# Elastic constant C12 and volume per atom of crystals that contain thallium

For this table I ran VASP 6.6.1 with PBEsol on 7 crystals that contain thallium and took their elastic constant C12 and volume per atom from the output.

```
crystal          structure  C12 (GPa)  volume per atom (Å³)
NaTlGeF6             F-43m         24                15.755
CaTlF3    cubic perovskite         26                17.370
TlCuO               P4_322         49                20.037
LiTlSe2              I-42d         25                26.778
LuTlSe2               R-3m         23                26.828
TlBiSe2               R-3m         23                28.784
TlBr             CsCl type         19                29.989
```

As far as I can see, volume per atom tends to drop as elastic constant C12 rises in this set. I'd point out TlCuO and NaTlGeF6 as a counterexample. TlCuO has an elastic constant C12 of 49 GPa and NaTlGeF6 one of 24 GPa, while their volumes per atom are 20.037 Å³ and 15.755 Å³, so the volume per atom of TlCuO is larger. The elastic constant C12 ranges from 19 GPa for TlBr up to 49 GPa for TlCuO.